Each row is one of 11 films with (110) faces that contain nitrogen. The columns give the mean nearest-neighbour distance and surface energy. These were calculated in MACE with MACE-MPA-0.

```
crystal        crystal structure    film  mean nearest-neighbour distance (Å)  surface energy (J/m²)
BN(110)              zinc blende  16.6 Å                               1.5480                  2.856
TiN(110)               rock salt   7.4 Å                               2.0465                  2.581
MgSiN2(110)                I-42d  14.7 Å                               1.8191                  2.262
AlN(110)             zinc blende  10.9 Å                               1.8708                  2.183
GaN(110)             zinc blende   9.6 Å                               1.9158                  1.540
HfTiN2(110)               P4/mmm   6.6 Å                               2.1586                  1.337
InN(110)             zinc blende   8.8 Å                               2.1461                  1.294
HfTiNbN3(110)               I4mm   6.6 Å                               2.1356                  1.247
ZrTi3N4(110)              P4/mmm  10.8 Å                               2.0851                  1.230
ScInN2(110)               P4/mmm  11.5 Å                               2.2496                  0.987
InAlN2(110)               P4/mmm   8.8 Å                               2.1135                  0.466
```

- Crystals with a larger mean nearest-neighbour distance mostly have a lower surface energy.
- One exception is HfTiN2(110). It has a larger mean nearest-neighbour distance than ZrTi3N4(110) (2.1586 Å against 2.0851 Å), but a higher surface energy (1.337 J/m² against 1.230 J/m²).
- The mean nearest-neighbour distance is largest for ScInN2(110) (2.2496 Å) and smallest for BN(110) (1.5480 Å).